# Computed elastic constant C13, longitudinal speed of sound, linear thermal expansion coefficient at 300 K and elastic constant C11 for a set of crystals that contain sulfur

The table below lists the elastic constant C13, longitudinal speed of sound, linear thermal expansion coefficient at 300 K and elastic constant C11 of 11 crystals that contain sulfur. All values were calculated with PET-OMAD-S using UPET 0.3.1.

```
crystal    structure  C13 (GPa)  longitudinal speed of sound (km/s)  linear thermal expansion at 300 K (×10⁻⁶/K)  C11 (GPa)
Cd2TeS           R3m      32.46                                3.44                                         7.31         71
SnPb2SeS2      P-3m1      44.92                                3.46                                        25.93         85
CsBiS2          R-3m      27.02                                3.48                                        21.47         67
MgHgS2           R3m      41.32                                3.92                                         1.37         84
ZnCd2HgS4      P-4m2      56.02                                4.03                                         4.46         96
CdS        NiAs type      57.36                                4.06                                        19.61        104
Ga2CdS4          I-4      32.74                                4.15                                         7.33         59
CdZnS2           R3m      44.92                                4.62                                         5.64        100
ZrSiS         P4/nmm      73.87                                6.93                                         7.58        240
MgSiS3           R-3      47.46                                7.15                                         9.85        159
TiS        NiAs type     104.27                                7.75                                        11.54        221
```

Of all the crystals listed, SnPb2SeS2 has the largest linear thermal expansion coefficient at 300 K, at 25.93 ×10⁻⁶/K. The smallest linear thermal expansion coefficient at 300 K belongs to MgHgS2, at 1.37 ×10⁻⁶/K. In this table the linear thermal expansion coefficient at 300 K and the elastic constant C11 show no clear relation to each other.